# Density of states near the Fermi level and Fermi velocity of crystals that contain tungsten

For 11 crystals that contain tungsten, the density of states near the Fermi level and Fermi velocity were calculated with PBE using GPAW 26.7.0, and the results are given below. Structures used here come from an earlier relaxation with PBEsol. The column of mean atomic mass is derived from the formula alone and involves no calculation.

| crystal | structure | DOS within 0.2 eV of the Fermi level (states/eV per atom) | mean atomic mass (u) | mean Fermi velocity (×10⁵ m/s) |
|---|---|---|---|---|
| HfWN2 | P3m1 | 0.254 | 98 | 2.302 |
| TiWN2 | P3m1 | 0.219 | 65 | 2.546 |
| CrWN2 | P3m1 | 0.461 | 66 | 2.838 |
| ZrWN2 | P-3m1 | 0.281 | 76 | 3.938 |
| TiW | Cmmm | 1.347 | 116 | 4.130 |
| WGe2 | I4/mmm | 0.272 | 110 | 4.660 |
| ZnAlW2 | P4/mmm | 0.654 | 115 | 5.403 |
| RuW | R-3m | 0.938 | 142 | 5.600 |
| AgW | Cmme | 0.485 | 146 | 5.674 |
| PtW3 | Cu3Au type | 0.743 | 187 | 6.278 |
| WMo3 | Immm | 0.577 | 118 | 7.291 |

TiW has the highest density of states near the Fermi level, 1.347 states/eV per atom, while TiWN2 has the lowest, 0.219 states/eV per atom. The mean atomic mass and the density of states near the Fermi level tend to rise together: a higher mean atomic mass usually goes with a higher density of states near the Fermi level. AgW departs from this pattern relative to TiW. Its mean atomic mass is higher, 146 u against 116 u, while its density of states near the Fermi level is lower, 0.485 states/eV per atom against 1.347 states/eV per atom.